Below are calculated values of the formation energy, mean nearest-neighbour distance and density for 10 crystals that contain aluminium, obtained with HSE06 in the unnamed code.

| crystal | structure | formation energy (eV/atom) | mean nearest-neighbour distance (Å) | density (g/cm³) |
|---|---|---|---|---|
| CaAl4As4Se | R3m | -0.8074 | 2.493 | 3.519 |
| Al7Ru | Cmmm | -0.2122 | 2.723 | 3.998 |
| AlAgSe2 | I-42d | -0.7688 | 2.468 | 4.901 |
| AlInSe2 | Pmmm | -0.5494 | 2.629 | 5.191 |
| Ti6AlSnC2 | Fm-3m | -0.6781 | 2.261 | 5.211 |
| AlGa2Cd3Sb3Te3 | Cm | -0.3940 | 2.706 | 5.423 |
| Al5Pt | I4/mcm | -0.5214 | 2.600 | 5.433 |
| Nb2AlC | R-3m | -0.5560 | 2.350 | 6.367 |
| Zr2HfAlN | Cmcm | -1.0645 | 2.378 | 7.793 |
| AlRu3Mo2 | P4/mmm | -0.2420 | 2.614 | 10.374 |

The mean nearest-neighbour distance is largest for Al7Ru (2.723 Å) and smallest for Ti6AlSnC2 (2.261 Å). The formation energy and the mean nearest-neighbour distance broadly rise together: a higher formation energy usually comes with a larger mean nearest-neighbour distance. Nb2AlC and CaAl4As4Se go against this tendency: with a formation energy of -0.5560 eV/atom, Nb2AlC exceeds CaAl4As4Se (-0.8074 eV/atom) in this respect, yet its mean nearest-neighbour distance, 2.350 Å, is smaller than that of CaAl4As4Se, 2.493 Å.

Calculations of this kind do not show whether all of these crystals can be made, and some of them exist only on paper.